# Elemental crystals: density and volume per atom

We calculated the density and volume per atom of 11 elemental crystals with PBE, using VASP, and collected the results in the table.

| crystal | density (g/cm³) | volume per atom (Å³) |
|---|---|---|
| C (P-6m2) | 3.5 | 5.7 |
| P (R-3c) | 2.8 | 18.4 |
| Br (P321) | 3.3 | 40.2 |
| Ba (C2/m) | 3.5 | 64.8 |
| Nb (hcp) | 8.2 | 18.7 |
| Ir (P6_2) | 19.5 | 16.4 |
| Ge (P6_3/mcm) | 6.0 | 20.2 |
| Si (P6_522) | 2.2 | 21.1 |
| Bi (P2_1/m) | 9.5 | 36.4 |
| Ag (Im-3m) | 7.1 | 25.3 |
| V (I4_1/amd) | 6.0 | 14.1 |

Among these crystals, Si has the lowest density (2.2 g/cm³) and Ir the highest (19.5 g/cm³). In this table, density and volume per atom show no clear relation. We get density from two numbers: the mean atomic mass in u and the volume per atom in Å³. Dividing the first by the second and multiplying by 1.6605 gives g/cm³.